For 7 crystals with the spinel structure that contain sulfur, the net spin moments per atom given here were computed with LDA, using GPAW 26.7.0. The geometries are taken from an earlier relaxation carried out with PBEsol. Mean atomic masses are listed for reference. They follow from the formulas rather than from the calculations.

```
crystal,mean atomic mass (u),net moment per atom (μB)
Fe2HgS4,63,0.262
Cr2HgS4,62,0.847
V2HgS4,62,0.550
ZnCr2S4,43,0.848
Cr2CuS4,42,0.715
Cr2NiS4,42,0.585
Cr2FeS4,41,0.292
```

Of the crystals in the table, ZnCr2S4 has the largest net spin moment per atom, at 0.848 μB, and Fe2HgS4 has the smallest, at 0.262 μB. Within this table there is no discernible connection between the mean atomic mass and the net spin moment per atom.